This table holds the calculated formation energy, mean nearest-neighbour distance and density of 11 crystals of space group C2/m. The calculations were done in GPAW 26.7.0 at the PBEsol level. The mean atomic mass is taken from the formula of each crystal rather than from the calculations.

```
crystal      formation energy (eV/atom)  mean atomic mass (u)  mean nearest-neighbour distance (Å)  density (g/cm³)
Al8Si3C3                           0.21                  24.0                               2.0970            2.570
Zn13Fe                            −0.04                  64.7                               2.5195            7.826
CuAu2Sn3                          −0.17                 135.6                               2.7094           10.651
AlGaInTe3                         −0.25                  99.1                               2.8992            6.332
Ge2SeS                            −0.27                  64.1                               2.7041            5.268
Sn6Te2Se3S                        −0.37                 103.0                               2.9542            6.268
K4AgAuSb2                         −0.43                  88.1                               3.0932            4.479
RbAuI3                            −0.85                 132.6                               2.8719            5.618
YSc3In2P3N3                       −0.86                  49.0                               2.1968            4.714
YSc3In2P6                         −0.95                  53.3                               2.6654            4.471
Hf3P4                             −1.02                  94.2                               2.5601            8.002
```

On the whole, a higher density tends to come with a higher mean atomic mass. This does not hold for Zn13Fe and RbAuI3. The density of Zn13Fe is higher (7.826 g/cm³ against 5.618 g/cm³), but its mean atomic mass of 64.7 u is lower than the 132.6 u of RbAuI3.

Although the atoms of RbAuI3 are heavier, it is the less dense of the two. The reason is that they take up more room: a volume per atom of 39.2 Å³ against 13.7 Å³ for Zn13Fe. Density is mean atomic mass over volume per atom, so the extra room more than makes up for the heavier atoms. The density is highest for CuAu2Sn3 (10.651 g/cm³) and lowest for Al8Si3C3 (2.570 g/cm³).